Calculated band gaps of crystals that contain selenium

The following table presents calculated values of the band gaps for 6 crystals that contain selenium. The calculations were performed in VASP 6.6.1 with HSE06+D3(BJ). The crystal structures used in these calculations had previously been relaxed with r2SCAN+D3(BJ). Whereas the other quantities were calculated, the mean atomic mass is fixed by the chemical formula.

| crystal | structure | mean atomic mass (u) | band gap (eV) |
|---|---|---|---|
| Bi4Sb4Te5SeS6 | Pm | 111.6 | 0.84 |
| HfTeSe | C2/m | 128.4 | 0.38 |
| ZrSeS | P3m1 | 67.4 | 1.33 |
| BSe | R-3m | 44.9 | 2.67 |
| Bi3SbTeSe3S2 | Cm | 117.7 | 0.72 |
| WSeS | C2/m | 98.3 | 1.51 |

A tendency can be observed for the band gap to be smaller in crystals whose mean atomic mass is higher, though not without exceptions. The tendency does not hold for WSeS and ZrSeS. The mean atomic mass is 98.3 u for WSeS and 67.4 u for ZrSeS, but the band gap of WSeS, 1.51 eV, is larger than the 1.33 eV of ZrSeS. The largest band gap in the table belongs to BSe, at 2.67 eV, while the smallest is that of HfTeSe, at 0.38 eV. The 3 crystals that contain tellurium have a mean band gap of 0.65 eV, against 1.84 eV for the remaining crystals.